**Calculated Poisson's ratio and Debye temperature for crystals that contain bismuth**

Values of Poisson's ratio and Debye temperature for 19 crystals that contain bismuth. They were calculated in MACE with MACE-MPA-0. Unlike the other columns, the mean atomic mass is derived from the formula.

```
crystal             Poisson's ratio  elastic Debye temperature (K)  mean atomic mass (u)
AlFe2BiO6 (R3)               0.3277                         454.26                  44.4
LaScAlBiO6 (R3)              0.3373                         390.86                  51.6
MgBi2O6 (P-42_1m)            0.3167                         347.87                  59.8
RuBiO3 (R3m)                 0.3378                         308.98                  71.6
La2FeBiO6 (R-3)              0.3385                         295.97                  63.9
Ca8Bi3SbO2 (Amm2)            0.2094                         280.78                  78.7
Ni3Sn3Bi (Cm)                0.3084                         259.57                 105.9
ErBi2ClO4 (P4/mmm)           0.3065                         248.57                  85.6
La4BiSbO4 (P4/mmm)           0.3125                         245.68                  95.0
YBi (rock salt)              0.2536                         206.77                 148.9
LaBi (rock salt)             0.2350                         198.61                 173.9
SnPbBiSbCl2O4 (Cm)           0.3217                         195.65                  79.2
MnPtBi (P4_2/mmc)            0.3688                         175.42                 153.0
GaIn3BiAs3 (Amm2)            0.3440                         170.26                 106.0
K4AgAuBi2 (C2/m)             0.2976                         129.85                 109.9
AgAuBi2 (Immm)               0.3991                         113.30                 180.7
BiSbTe2S (Cm)                0.1939                         109.73                 123.6
Cs2AuBiI6 (P4/mmm)           0.2967                         108.74                 143.3
GaBi2SbTe6 (Cm)              0.3433                         108.16                 137.5
```

For Poisson's ratio, the top value is 0.3991, for AgAuBi2. The bottom value is 0.1939, for BiSbTe2S. No clear trend connects Poisson's ratio with mean atomic mass for these crystals. Similar Poisson's ratio does not mean similar mean atomic mass here. RuBiO3 and GaBi2SbTe6 have 0.3378 and 0.3433, but 71.6 u and 137.5 u.